# Table of outward shift of the neighbours and density of states near the Fermi level for phosphorus vacancies

The table lists 8 phosphorus vacancies together with their outward shift of the neighbours and density of states near the Fermi level. All values were calculated with PBE in the unnamed plane-wave code.

\begin{tabular}{lrrrr}
\hline
crystal & crystal structure & defect & mean outward shift of neighbours (Å) & DOS within 0.4 eV of the Fermi level (states/eV per atom) \\
\hline
Mg4P2Se & P4/mmm & P vacancy, cell of 27 atoms & 0.224 & 0.2 \\
LaFe4P12 & Im-3 & P vacancy, cell of 33 atoms & 0.142 & 0.3 \\
NiMoP2 & P6\_3/mmc & P vacancy, cell of 31 atoms & 0.039 & 0.4 \\
Nb2AsP & Imm2 & P vacancy, cell of 35 atoms & 0.022 & 0.4 \\
TaNb3AsP3 & Cm & P vacancy (site 3 of 3), cell of 23 atoms & 0.018 & 0.4 \\
Ta2AsP & Imm2 & P vacancy, cell of 35 atoms & 0.011 & 0.3 \\
Mn3P2 & C2/m & P vacancy (7-fold site), cell of 29 atoms & -0.029 & 0.9 \\
WP & Pnma & P vacancy, cell of 31 atoms & -0.035 & 0.5 \\
\hline
\end{tabular}

Look at the column for the outward shift of the neighbours. Its largest entry, 0.224 Å, is that of the P vacancy in Mg4P2Se. Its smallest entry, -0.035 Å, is that of the P vacancy in WP. Next we compare the outward shift of the neighbours with the density of states near the Fermi level. Crystals with a larger outward shift of the neighbours mostly have a lower density of states near the Fermi level. The P vacancy in NiMoP2 and the P vacancy in Ta2AsP run against this tendency. Although the P vacancy in NiMoP2 has the larger outward shift of the neighbours (0.039 Å, compared with 0.011 Å for the P vacancy in Ta2AsP), its density of states near the Fermi level of 0.4 states/eV per atom is higher than the 0.3 states/eV per atom of the P vacancy in Ta2AsP.